**Films that contain iridium: mean nearest-neighbour distance, work function and surface energy**

For 15 films that contain iridium, the mean nearest-neighbour distance, work function and surface energy were calculated with LDA in VASP 6.6.1. The results are listed in the table below.

```
crystal            crystal structure    film  mean nearest-neighbour distance (Å)  work function (eV)  surface energy (J/m²)
MnIr(110)                     P4/mmm   3.7 Å                               2.5672                 5.4                  3.629
IrMo(11-20)                  WC type   4.1 Å                               2.5520                 5.1                  3.393
CoIr(11-20)                     R-3m   7.8 Å                               2.4646                 5.0                  3.275
PtIr(10-10)                     R-3m   6.3 Å                               2.6113                 5.9                  2.635
PtIrSi2(100)                  Pmn2_1   5.3 Å                               2.3454                 5.1                  2.224
AlIr(110)                  CsCl type  10.5 Å                               2.5301                 5.3                  2.178
Pd3Ir(10-10)                   P-3m1   4.7 Å                               2.5804                 5.6                  1.996
PtIrGe2(100)                  Pmn2_1   5.5 Å                               2.4326                 5.0                  1.840
IrSbS(100)                    Pmn2_1  11.5 Å                               2.3803                 5.3                  1.730
NiIr2Si6(100)                   Immm   3.9 Å                               2.3124                 5.0                  1.668
GaIr(110)                  CsCl type  10.8 Å                               2.5427                 5.3                  1.437
VIrO4(100)                      Cmmm  12.6 Å                               1.8788                 6.3                  1.387
IrWO4(010)                      Cmmm   9.9 Å                               1.9484                 5.0                  1.330
InIrBi(110)             half-Heusler   9.1 Å                               2.7093                 4.6                  0.965
In2CuIrSn2(11-20)               R-3m   9.0 Å                               2.6584                 4.6                  0.953
```

Knowing the mean nearest-neighbour distance of a crystal in this table does not allow a useful estimate of its work function.